**Table of band gaps for crystals of four elements**

This table gives the band gaps of 6 crystals of four elements. The values come from PBE+D3 calculations run in GPAW with local orbitals. The crystal structures had been relaxed with PBE+D3(BJ) before these calculations. Unlike the other columns, the mean atomic mass is fixed by the formula.

```
crystal,structure,band gap (eV),mean atomic mass (u)
GaAuSeS,P-6m2,0.000,94.43
Bi2Sb2Te3Se3,Cm,0.230,128.12
CuAuO4F2,C2,0.528,45.31
GaInSeS,P-6m2,0.549,73.89
NaGaSeS,P-6m2,0.000,50.94
GaAgSeS,P-6m2,0.000,72.16
```

No clear link between the band gap and the mean atomic mass appears in these data.